**Calculated band gap and electron affinity of films with (11-20) faces**

The table lists the band gap and electron affinity of 12 films with (11-20) faces, calculated with r2SCAN in VASP.

<table>
<tr><th>crystal</th><th>crystal structure</th><th>film</th><th>band gap (eV)</th><th>electron affinity (eV)</th></tr>
<tr><td>KZnP(11-20)</td><td>P6_3/mmc</td><td>4.0 Å</td><td>1.78</td><td>1.43</td></tr>
<tr><td>Y2ScAlO6(11-20)</td><td>P-6m2</td><td>7.1 Å</td><td>3.69</td><td>1.61</td></tr>
<tr><td>KInS2(11-20)</td><td>R-3m</td><td>5.8 Å</td><td>2.16</td><td>2.60</td></tr>
<tr><td>MgSe(11-20)</td><td>wurtzite</td><td>6.3 Å</td><td>3.39</td><td>2.90</td></tr>
<tr><td>SiGe(11-20)</td><td>wurtzite</td><td>7.8 Å, H-capped</td><td>1.97</td><td>2.93</td></tr>
<tr><td>Pb2TeS(11-20)</td><td>R-3m</td><td>8.7 Å</td><td>1.43</td><td>3.40</td></tr>
<tr><td>Si5Sn(11-20)</td><td>P3m1</td><td>7.9 Å, H-capped</td><td>1.40</td><td>3.43</td></tr>
<tr><td>AlIn2SbAs2(11-20)</td><td>P3m1</td><td>4.3 Å</td><td>1.82</td><td>3.59</td></tr>
<tr><td>MnZnS2(11-20)</td><td>P3m1</td><td>7.7 Å</td><td>1.59</td><td>3.83</td></tr>
<tr><td>Al4GaSb5(11-20)</td><td>R3m</td><td>8.7 Å</td><td>0.98</td><td>4.06</td></tr>
<tr><td>CdSn2As2(11-20)</td><td>R-3m</td><td>6.1 Å</td><td>0.23</td><td>4.09</td></tr>
<tr><td>Cd2PCl(11-20)</td><td>P3m1</td><td>6.4 Å</td><td>1.44</td><td>4.10</td></tr>
</table>

Cd2PCl(11-20) has the largest electron affinity in the table, at 4.10 eV, while KZnP(11-20) has the smallest, at 1.43 eV. On the whole, the band gap tends to be smaller where the electron affinity is larger. MgSe(11-20) does not follow this pattern: its electron affinity is larger than that of KZnP(11-20) (2.90 eV against 1.43 eV), yet its band gap is larger (3.39 eV against 1.78 eV). With nearly identical electron affinity (2.90 eV for MgSe(11-20), 2.93 eV for SiGe(11-20)), the two crystals still show a clear difference in band gap: 3.39 eV and 1.97 eV respectively.